Consider the following 17 crystals of space group P2. Their longitudinal speed of sound, volume per atom and shear modulus were calculated using SevenNet 0.13.0 at the SevenNet-0 level, and the results are given in the table. The mean atomic mass listed here is fixed by the formula and is not part of the computed data.

| crystal | mean atomic mass (u) | longitudinal speed of sound (km/s) | volume per atom (Å³) | shear modulus (GPa) |
|---|---|---|---|---|
| AlGaCdS4 | 48.19 | 4.3 | 23.5 | 20 |
| Zr2HfSi3O12 | 35.40 | 4.7 | 16.5 | 24 |
| Cu5Au5Sn2 | 128.33 | 3.2 | 16.4 | 10 |
| HfTiMo2Si8 | 53.58 | 6.3 | 14.4 | 53 |
| ZrHfTiGeO8 | 43.18 | 6.3 | 12.9 | 39 |
| YScTaNbO8 | 44.64 | 5.9 | 12.7 | 48 |
| ZrHfGe2O8 | 45.25 | 6.0 | 12.6 | 36 |
| TaNbIn2O8 | 52.62 | 5.8 | 12.6 | 56 |
| ZrHfTiSiO8 | 39.47 | 6.8 | 12.3 | 47 |
| InCuW2O8 | 56.17 | 4.5 | 12.2 | 34 |
| Sc2TaNbO8 | 40.98 | 6.6 | 12.0 | 61 |
| SiSn2PbO8 | 50.06 | 6.0 | 11.6 | 61 |
| SnCO4 | 32.45 | 4.7 | 11.3 | 26 |
| GeCO4 | 24.77 | 6.0 | 10.6 | 47 |
| SiGeSn2O8 | 38.84 | 7.4 | 10.4 | 97 |
| SiCO4 | 17.35 | 7.9 | 9.9 | 67 |
| SiGe2SnO8 | 35.00 | 7.6 | 9.8 | 103 |

Of all the crystals listed, SiGe2SnO8 has the highest shear modulus (103 GPa) and Cu5Au5Sn2 the lowest (10 GPa). The longitudinal speed of sound and the shear modulus broadly rise together: the crystals with a higher longitudinal speed of sound are, for the most part, those with a higher shear modulus.

This does not hold for every pair. Although the longitudinal speed of sound of ZrHfTiGeO8 (6.3 km/s) is higher than that of TaNbIn2O8 (5.8 km/s), the shear modulus of ZrHfTiGeO8 is lower: 39 GPa against 56 GPa. Averaged over the 7 crystals that contain silicon, the shear modulus comes to 65 GPa, compared with 38 GPa for the rest. A tidy trend appears in SiCO4 67 GPa, GeCO4 47 GPa, SnCO4 26 GPa, where the shear modulus goes down with each step down the group.